Values of mean nearest-neighbour distance and density were calculated for 13 crystals that contain germanium using PET-MAD-S 1.6 in UPET and are tabulated here. Unlike the other columns, the mean atomic mass follows from the formula alone.

```
crystal       structure  mean nearest-neighbour distance (Å)  density (g/cm³)  mean atomic mass (u)
TiSiGe             F222                               2.5707              5.5                    50
RuWGe2          Heusler                               2.6509             12.5                   108
TiVGe2             Immm                               2.5737              6.7                    61
Ge5Pb3             P3m1                               2.5929              7.1                   123
Si2Ge              C2/c                               2.3660              3.4                    43
Si2GeSb4         P2_1/m                               2.6248              4.5                    88
TiCu4GeSe3S3         Cm                               2.2920              4.9                    59
Si7GeSn2           Imm2                               2.4278              3.7                    51
SiGe5              P3m1                               2.4288              4.8                    65
TaNbW2Si6Ge2         Pm                               2.6302              9.2                    80
Si7Ge             P-4m2                               2.3626              2.7                    34
Al2Ge         CdI2 type                               2.8133              4.2                    42
GeCO4                C2                               1.4539              3.0                    25
```

In general, a higher density goes with a higher mean atomic mass in this table. The tendency does not hold for TiSiGe and Si2GeSb4. Although TiSiGe has a higher density (5.5 g/cm³ against 4.5 g/cm³), its mean atomic mass is lower (50 u against 88 u). The volume per atom explains why Si2GeSb4 is the less dense of the two despite its heavier atoms: 32.799 Å³ for Si2GeSb4, compared with 14.833 Å³ for TiSiGe. The largest and smallest values of density are found for RuWGe2 (12.5 g/cm³) and Si7Ge (2.7 g/cm³) respectively.